**Data set: volume per atom and formation energy of crystals of space group P2_1**

We calculate the volume per atom and formation energy of 9 crystals of space group P2_1 with SevenNet-l3i5+D3(BJ), running SevenNet, and collect the results in this table. The mean atomic mass column needs only the formula of each crystal, not a calculation.

| crystal | volume per atom (Å³) | mean atomic mass (u) | formation energy (eV/atom) |
|---|---|---|---|
| H6SeC8 | 10.810 | 12 | 0.00 |
| H6C8S | 10.440 | 9 | −0.04 |
| H6C8O | 9.790 | 8 | −0.09 |
| Co2SiGe | 11.288 | 55 | −0.53 |
| BaSrSn2O4 | 18.660 | 66 | −2.09 |
| SiGeO4 | 15.210 | 27 | −2.19 |
| ZrTiO4 | 10.768 | 34 | −3.20 |
| HfTiO4 | 10.196 | 48 | −3.29 |
| ZrHfO4 | 11.723 | 56 | −3.52 |

In most cases, a crystal whose volume per atom is larger also has a higher mean atomic mass. Compare H6SeC8 with HfTiO4: H6SeC8 has a larger volume per atom (10.810 Å³ against 10.196 Å³), and still its mean atomic mass is lower (12 u against 48 u).

Averaged over the 3 crystals that contain carbon, the volume per atom comes to 10.347 Å³. The other crystals give a mean of 12.974 Å³. The volume per atom ranges from 9.790 Å³ for H6C8O to 18.660 Å³ for BaSrSn2O4.